The table below lists the maximum zone-centre phonon frequency without LO shift, minimum optical phonon frequency and density of 10 crystals that contain niobium, calculated with PBEsol in VASP. We did not compute the mean atomic mass. It was obtained from the chemical formula.

| crystal | structure | max. phonon at Γ, no LO shift (cm⁻¹) | mean atomic mass (u) | min. optical phonon at Γ (cm⁻¹) | density (g/cm³) |
|---|---|---|---|---|---|
| Li3TaNb2O9 | Cm | 898.3 | 35.4 | 29.37 | 4.796 |
| RbCaHfNbO6 | F-43m | 876.6 | 49.3 | -166.70 | 6.186 |
| KNbS3 | R3m | 383.5 | 45.6 | 87.69 | 3.315 |
| K3NbO8 | I-42m | 912.9 | 28.2 | 29.05 | 3.134 |
| NbSi2C3 | P3m1 | 778.6 | 30.9 | 73.81 | 4.431 |
| Nb2O5 | P2/m | 806.6 | 38.0 | -191.93 | 4.599 |
| Sr2NbGaO6 | Fm-3m | 838.9 | 43.4 | -107.71 | 5.895 |
| NbMoN2 | P-3m1 | 612.5 | 54.2 | 198.29 | 8.843 |
| Ca2NbO4 | I4/mmm | 687.0 | 33.9 | -56.90 | 4.226 |
| TaNb4N5 | I4/m | 643.5 | 62.3 | -63.66 | 9.801 |

The density was highest for TaNb4N5 (9.801 g/cm³) and lowest for K3NbO8 (3.134 g/cm³). In most cases, the crystals with the higher density also showed the higher mean atomic mass. The trend did not hold for Li3TaNb2O9 and KNbS3: Li3TaNb2O9 had the higher density (4.796 g/cm³, against 3.315 g/cm³ for KNbS3), but its mean atomic mass, 35.4 u, was lower than that of KNbS3, 45.6 u. The volume per atom of KNbS3 was 22.861 Å³, against 12.270 Å³ for Li3TaNb2O9. This extra room outweighed the heavier atoms and made KNbS3 the less dense crystal. Frequencies listed as negative in the table were imaginary frequencies. Wherever one appeared, the structure was not stable in the form that was calculated.